Crystals that contain ruthenium: maximum zone-centre phonon frequency without LO shift, density and volume per atom

I computed maximum zone-centre phonon frequency without LO shift, density and volume per atom for 7 crystals that contain ruthenium with SevenNet-0, using SevenNet. The results are in the table. The mean atomic mass is not a calculated result. It follows from the formula.

\begin{tabular}{lrrrrr}
\hline
crystal & structure & mean atomic mass (u) & max. phonon at Γ, no LO shift (cm⁻¹) & density (g/cm³) & volume per atom (Å³) \\
\hline
NiRuSiGe & P2\_1/m & 65.12 & 373 & 7.852 & 13.77 \\
YRuBi & half-Heusler & 132.99 & 136 & 9.080 & 24.32 \\
Cr2RuMoN4 & Pmm2 & 44.63 & 561 & 8.018 & 9.24 \\
NbIrRu2 & Heusler & 121.82 & 142 & 13.604 & 14.87 \\
Fe2NiRu & R-3m & 67.86 & 363 & 9.594 & 11.75 \\
LaTiRuSnO6 & F-43m & 50.26 & 738 & 6.712 & 12.43 \\
NiPt2Ru & P4/mmm & 137.48 & 191 & 16.293 & 14.01 \\
\hline
\end{tabular}

Of all entries, LaTiRuSnO6 has the highest maximum zone-centre phonon frequency without LO shift (738 cm⁻¹) and YRuBi the lowest (136 cm⁻¹). Crystals with a higher mean atomic mass mostly have a lower maximum zone-centre phonon frequency without LO shift. LaTiRuSnO6 and Cr2RuMoN4 go against this. LaTiRuSnO6 has the higher mean atomic mass (50.26 u against 44.63 u), yet its maximum zone-centre phonon frequency without LO shift is higher: 738 cm⁻¹ against 561 cm⁻¹.